### Calculated formation energy and maximum atomic spin moment of crystals of space group F-43m

The table lists formation energy and maximum atomic spin moment for 13 crystals of space group F-43m, calculated with PBEsol in VASP.

| crystal | formation energy (eV/atom) | max. spin moment of an atom (μB) |
|---|---|---|
| CaMn4ZnSe8 | -0.53 | 3.7 |
| Mn2CdCo | 0.43 | 3.3 |
| Nb4FeS8 | -0.99 | 3.2 |
| FeMo4S8 | -0.75 | 3.1 |
| CsKMnH6 | -0.10 | 3.1 |
| ZnCr4CoO8 | -1.76 | 2.9 |
| FeNi2Rh | 0.08 | 2.8 |
| MnInFeCo | 0.19 | 2.6 |
| BaCoWSnO6 | -1.90 | 2.6 |
| BaFePbBiO6 | -1.55 | 2.4 |
| SrFeSnBiO6 | -1.47 | 2.4 |
| BaCaAlRuO6 | -2.39 | 1.6 |
| KLaHfRuO6 | -2.56 | 1.4 |

By and large, the crystals with the larger maximum atomic spin moment are also those with the higher formation energy. Against this tendency, the maximum atomic spin moment of Nb4FeS8 exceeds that of MnInFeCo (3.2 μB against 2.6 μB), while its formation energy is lower: -0.99 eV/atom against 0.19 eV/atom. Another exception: FeMo4S8 has a larger maximum atomic spin moment than FeNi2Rh (3.1 μB against 2.8 μB) and still a lower formation energy (-0.75 eV/atom against 0.08 eV/atom).